This table covers 9 crystals of space group Fm-3m that contain chlorine. For each crystal it gives the band gap and maximum atomic spin moment. The values come from calculations with PBEsol in VASP.

| crystal | band gap (eV) | max. spin moment of an atom (μB) |
|---|---|---|
| Cs2MoCl6 | 0.00 | 1.602 |
| Rb2MoCl6 | 0.00 | 1.608 |
| K2MoCl6 | 0.00 | 1.610 |
| Cs2NaVCl6 | 0.00 | 1.836 |
| Cs2ReCl6 | 0.92 | 2.286 |
| K2ReCl6 | 0.73 | 2.289 |
| Cs2KHoCl6 | 0.81 | 3.798 |
| Na6MnCl8 | 2.35 | 4.426 |
| Cs2GdAgCl6 | 1.93 | 6.761 |

As a rule, a larger band gap goes with a larger maximum atomic spin moment in this table. Compare Cs2ReCl6 with K2ReCl6. Cs2ReCl6 has a band gap of 0.92 eV, K2ReCl6 one of 0.73 eV. Still, Cs2ReCl6 has a smaller maximum atomic spin moment, with 2.286 μB against 2.289 μB.